### Maximum shift of a host atom, density of states near the Fermi level and outward shift of the neighbours in a set of point defects in crystals that contain nickel

The table lists the maximum shift of a host atom, density of states near the Fermi level and outward shift of the neighbours of 14 point defects in crystals that contain nickel. All values were calculated with PBEsol in VASP.

| crystal | crystal structure | defect | max. shift of a host atom (Å) | DOS within 0.4 eV of the Fermi level (states/eV per atom) | mean outward shift of neighbours (Å) |
|---|---|---|---|---|---|
| MnNi2Si | Heusler | Mn vacancy, cell of 31 atoms | 0.10 | 0.68 | −0.10 |
| Al2Ni | CdI2 type | Ni vacancy, cell of 26 atoms | 0.09 | 0.46 | −0.09 |
| NiCu | R-3m | Cu vacancy, cell of 31 atoms | 0.05 | 1.26 | −0.03 |
| Ti2NiMo | Heusler | Ni vacancy, cell of 31 atoms | 0.03 | 0.69 | −0.03 |
| TiAlNi2 | Heusler | Al vacancy, cell of 31 atoms | 0.04 | 0.79 | −0.01 |
| HfAlNi | P-62m | Ni vacancy (9-fold site), cell of 26 atoms | 0.06 | 0.55 | −0.01 |
| Al4Ni3Pt | P4/mmm | Al-on-Pt antisite, cell of 32 atoms | 0.06 | 0.38 | 0.02 |
| ZnNi | P4/mmm | Zn-on-Ni antisite, cell of 32 atoms | 0.06 | 0.38 | 0.03 |
| NiIrAs | P4/nmm | As-on-Ir antisite, cell of 24 atoms | 0.28 | 0.38 | 0.03 |
| FeCo2Ni4Pt | P-4m2 | Pt-on-Fe antisite, cell of 32 atoms | 0.06 | 1.17 | 0.04 |
| NiS2 | Pa-3 | Ni vacancy, cell of 23 atoms | 0.06 | 0.67 | 0.05 |
| Al4Ni | I4/m | Al-on-Ni antisite, cell of 30 atoms | 0.12 | 0.39 | 0.07 |
| CoNi2Si6 | P-3m1 | Si-on-Ni antisite, cell of 36 atoms | 0.10 | 0.26 | 0.10 |
| Co3NiSi8 | Cmmm | Si-on-Co antisite (site 2 of 2), cell of 24 atoms | 0.13 | 0.23 | 0.13 |

In most cases, the crystal with the larger maximum shift of a host atom has the lower density of states near the Fermi level. The Mn vacancy in MnNi2Si and the Al-on-Pt antisite in Al4Ni3Pt form an exception. The Mn vacancy in MnNi2Si has the larger maximum shift of a host atom of the two, with 0.10 Å against 0.06 Å. Its density of states near the Fermi level, however, is higher, with 0.68 states/eV per atom against 0.38 states/eV per atom. The tendency also fails for the Ni vacancy in Al2Ni and the Zn-on-Ni antisite in ZnNi. Here the Ni vacancy in Al2Ni has a larger maximum shift of a host atom (0.09 Å versus 0.06 Å). Its density of states near the Fermi level, however, is higher (0.46 states/eV per atom versus 0.38 states/eV per atom). The largest maximum shift of a host atom belongs to the As-on-Ir antisite in NiIrAs. The smallest maximum shift of a host atom belongs to the Ni vacancy in Ti2NiMo.